This table gives calculated values of maximum atomic spin moment, energy above the bulk, density of states near the Fermi level and mean nearest-neighbour distance for 6 single layers that contain tellurium. The calculations were done with PBE+D3(BJ) in VASP 6.6.1.

```
crystal    max. spin moment of an atom (μB)  energy above the bulk (J/m²)  DOS within 0.2 eV of the Fermi level (states/eV per atom)  mean nearest-neighbour distance (Å)
MnInBiTe4                               4.1                          0.46                                                       0.26                                 2.91
ZrHfVTe6                                1.5                          0.55                                                       0.55                                 2.80
TiVTe2Se2                               1.3                          0.60                                                       0.52                                 2.57
ZrVTe2Se2                               1.4                          0.56                                                       0.53                                 2.63
HfVTe2Se2                               1.5                          0.53                                                       0.49                                 2.62
Mn4TeSe3                                1.6                          0.50                                                       0.51                                 2.39
```

The largest maximum atomic spin moment in this table is that of MnInBiTe4, 4.1 μB, while the smallest is that of TiVTe2Se2, 1.3 μB. Broadly speaking, where the maximum atomic spin moment is larger, the energy above the bulk is lower.